### Crystals of the NiAs type: Fermi velocity and density of states at the Fermi level

The table lists 6 crystals of the NiAs type with their Fermi velocity and density of states at the Fermi level. All values come from PBEsol calculations run in FLEUR. One point on the geometry. The structures come from an earlier relaxation with PBE.

```
crystal  mean Fermi velocity (×10⁵ m/s)  DOS at the Fermi level (states/eV per atom)
CuSn                             11.397                                         0.33
RhSn                              7.905                                         0.36
CoSn                              4.531                                         0.76
MnSe                              3.991                                         0.55
CoTe                              3.662                                         0.81
MnS                               3.413                                         0.68
```

- CuSn has the highest Fermi velocity here, 11.397 ×10⁵ m/s. MnS has the lowest, 3.413 ×10⁵ m/s.
- The density of states at the Fermi level and the Fermi velocity tend to go opposite ways. A higher density of states at the Fermi level usually comes with a lower Fermi velocity. There can be exceptions.
- Compare CoSn with MnSe. The density of states at the Fermi level is 0.76 states/eV per atom for CoSn and 0.55 states/eV per atom for MnSe. The Fermi velocity is 4.531 ×10⁵ m/s for CoSn and 3.991 ×10⁵ m/s for MnSe. So here the trend breaks, since the Fermi velocity of CoSn is higher.